Below are the minimum direct gaps for 19 crystals that contain thallium, calculated with LAK as implemented in VASP 6.6.1. These calculations start from structures that had already been relaxed with r2SCAN. The mean atomic mass given in the table is derived from the formula alone.

| crystal | structure | minimum direct gap (eV) | mean atomic mass (u) |
|---|---|---|---|
| Tl2HgTe4 | I-4 | 0.2 | 160 |
| TlPbI3 | Cmcm | 2.7 | 158 |
| TlPbI3 | Pnma | 3.0 | 158 |
| TlAgTe | Pnma | 1.1 | 147 |
| TlAgI2 | I4/mcm | 2.1 | 142 |
| Tl6Br5Cl | C2/m | 2.6 | 138 |
| TlAgSe | Pnma | 1.1 | 130 |
| TlPbBr3 | R-3c | 2.9 | 130 |
| TlPbBr3 | I4/mcm | 2.6 | 130 |
| TlPbBr3 | cubic perovskite | 2.3 | 130 |
| TlPbBr3 | Pnma | 3.3 | 130 |
| TlPbCl3 | Pnma | 3.6 | 104 |
| Ba2TlPCl2 | P-6m2 | 0.9 | 97 |
| TaTlS3 | Pnma | 0.9 | 96 |
| CsRbTl2Cl6 | F-43m | 1.9 | 84 |
| InTlAg2S4 | I-4 | 0.5 | 83 |
| NbTlS3 | Pnma | 0.8 | 79 |
| CsScTl2F6 | I4/m | 4.5 | 70 |
| AlGa3TlP5 | R3m | 1.4 | 60 |

Looking at the minimum direct gap, the extremes are CsScTl2F6 at 4.5 eV and Tl2HgTe4 at 0.2 eV. In this table the minimum direct gap and the mean atomic mass show no clear relation to each other. Going down the group in the series TlPbCl3 3.6 eV, TlPbBr3 (Pnma) 3.3 eV, TlPbI3 (Pnma) 3.0 eV, the minimum direct gap falls at every step.